**Calculated mean nearest-neighbour distance and band gap of films with (110) faces**

Using VASP with HSE06, the mean nearest-neighbour distance and band gap were calculated for each of 9 films with (110) faces, and the table records the results.

```json
[
  {"crystal": "Pb3TeSe2(110)", "crystal structure": "P2/m", "film": "7.6 Å", "mean nearest-neighbour distance (Å)": 2.869, "band gap (eV)": 1.234},
  {"crystal": "AlInP2(110)", "crystal structure": "I-42d", "film": "6.0 Å", "mean nearest-neighbour distance (Å)": 2.378, "band gap (eV)": 1.404},
  {"crystal": "Mg3BN3(110)", "crystal structure": "P4/mmm", "film": "8.7 Å", "mean nearest-neighbour distance (Å)": 1.740, "band gap (eV)": 1.606},
  {"crystal": "SiN2(110)", "crystal structure": "Pa-3", "film": "9.4 Å", "mean nearest-neighbour distance (Å)": 1.583, "band gap (eV)": 1.926},
  {"crystal": "SnS2(110)", "crystal structure": "I-42d", "film": "10.1 Å", "mean nearest-neighbour distance (Å)": 2.344, "band gap (eV)": 2.726},
  {"crystal": "TaNO(110)", "crystal structure": "P2_1/c", "film": "10.5 Å", "mean nearest-neighbour distance (Å)": 1.982, "band gap (eV)": 2.916},
  {"crystal": "TlCl(110)", "crystal structure": "rock salt", "film": "11.2 Å", "mean nearest-neighbour distance (Å)": 3.124, "band gap (eV)": 3.015},
  {"crystal": "CdZnS2(110)", "crystal structure": "I-42d", "film": "4.0 Å", "mean nearest-neighbour distance (Å)": 2.314, "band gap (eV)": 3.463},
  {"crystal": "MgZnSe2(110)", "crystal structure": "I-42d", "film": "4.1 Å", "mean nearest-neighbour distance (Å)": 2.411, "band gap (eV)": 3.764}
]
```

The largest band gap in the table belonged to MgZnSe2(110), at 3.764 eV, while Pb3TeSe2(110) had the smallest band gap, at 1.234 eV. Comparing the columns for band gap and mean nearest-neighbour distance revealed no clear tendency in either direction.